**The distance to the site's neighbours and change in volume per atom of point defects in crystals that contain aluminium**

Using MACE at the MACE-MPA-0 level, we calculated the distance to the site's neighbours and change in volume per atom of 10 point defects in crystals that contain aluminium. The table summarizes the results.

```
crystal     crystal structure                      defect  mean distance to neighbours (Å)  change in volume (%)
AlF3                ReO3 type                    11.1% Zn                            1.997                   4.7
InAlN2                   P3m1                     6.25% C                            1.997                   0.7
GaAlN2                   P3m1                      25% Pb                            2.272                   6.3
ScAlN2                     Cm                    16.7% Sr                            2.433                   3.9
Al3In3P2N4               P3m1                    11.1% Ge                            2.439                   2.1
AlIn2N3                  P3m1                    8.33% Ge                            2.476                   5.1
Al2Ga3As5                 R3m                    6.67% Sn                            2.617                   1.6
AlGa4As5                  I-4  Sn-doped, cell of 30 atoms                            2.620                   1.7
Al6CoCu2Ag               P3m1  Cd-doped, cell of 30 atoms                            2.791                   3.2
Cr2Al                  I4/mmm  Pb-doped, cell of 27 atoms                            2.836                   2.9
```

The distance to the site's neighbours and the change in volume per atom show no clear relation in this table. The change in volume per atom spans from 0.7 % for InAlN2 with 6.25% C to 6.3 % for GaAlN2 with 25% Pb.